For 6 crystals that contain zirconium, the band gaps given below were calculated with HSE03, using VASP. These calculations used structures relaxed in advance with rev-vdW-DF2. The mean atomic mass given in the table derives from the formula alone.

| crystal | structure | band gap (eV) | mean atomic mass (u) |
|---|---|---|---|
| Zr2TiS6 | C2/m | 0.972 | 47 |
| ZrWO5 | Pmc2_1 | 1.906 | 51 |
| Zr4Se5S3 | P3m1 | 0.703 | 71 |
| ZrSn3Se5S3 | P3m1 | 0.969 | 78 |
| ZrSn3Te3Se5 | P3m1 | 0.000 | 102 |
| ZrPt3Te3Se5 | P3m1 | 0.000 | 121 |

Crystals with a higher mean atomic mass generally have a smaller band gap. Although ZrWO5 has a higher mean atomic mass than Zr2TiS6 (51 u and 47 u), its band gap of 1.906 eV is larger than the 0.972 eV of Zr2TiS6. The calculations do not indicate which of these crystals can actually be made, and certain of them have been described only in theory.